**Computed values of minimum direct gap and ionisation energy for films with (001) faces**

Values of minimum direct gap and ionisation energy are given for 15 films with (001) faces. All were obtained from PBE calculations performed with VASP. Before these calculations, the structures had been relaxed with PBEsol.

| crystal | crystal structure | film | minimum direct gap (eV) | ionisation energy (eV) |
|---|---|---|---|---|
| Sc2AlN3(001) | Immm | 18.3 Å | 0.69 | 3.3 |
| RbAuTe(001) | Pmma | 7.2 Å | 1.26 | 3.6 |
| SiGe(001) | C2/m | 20.1 Å, H-capped | 0.97 | 4.6 |
| RuP4(001) | P-1 | 18.6 Å | 0.47 | 5.0 |
| Ge(001) | P4_32_12 | 8.8 Å, H-capped | 1.51 | 5.1 |
| CsI(001) | rock salt | 3.8 Å | 3.85 | 5.3 |
| HfO2(001) | I4_1/amd | 5.2 Å | 3.98 | 5.9 |
| Al4GeO8(001) | C2/m | 7.6 Å | 1.85 | 6.6 |
| LaNbO4(001) | I4_1/a | 5.7 Å | 4.22 | 6.8 |
| TiO2(001) | C2/m | 6.3 Å | 2.81 | 6.9 |
| ZrO2(001) | – | 8 Å, O at the surface | 3.96 | 7.1 |
| ZrTiO4(001) | I4_1/a | 5.2 Å | 3.23 | 7.4 |
| ZrGeO4(001) | I4_1/a | 13.2 Å | 3.99 | 7.5 |
| Al2Ge2O7(001) | C2/c | 13.7 Å | 3.44 | 7.9 |
| SiO2(001) | P4_12_12 | 7.0 Å | 3.55 | 8.1 |

A higher ionisation energy tends to accompany a larger minimum direct gap, though not in every case. Contrary to this tendency, the minimum direct gap of ZrTiO4(001) (3.23 eV) is smaller than that of HfO2(001) (3.98 eV), even though the ionisation energy of ZrTiO4(001) (7.4 eV) is higher than that of HfO2(001) (5.9 eV).

The tendency is also not followed by Al2Ge2O7(001) relative to LaNbO4(001): with a higher ionisation energy (7.9 eV as opposed to 6.8 eV), Al2Ge2O7(001) has a smaller minimum direct gap (3.44 eV as opposed to 4.22 eV). The highest and lowest values of the ionisation energy are those of SiO2(001) (8.1 eV) and Sc2AlN3(001) (3.3 eV). The 9 crystals in the table that contain oxygen differ in mean ionisation energy from the others: 7.1 eV compared with 4.5 eV.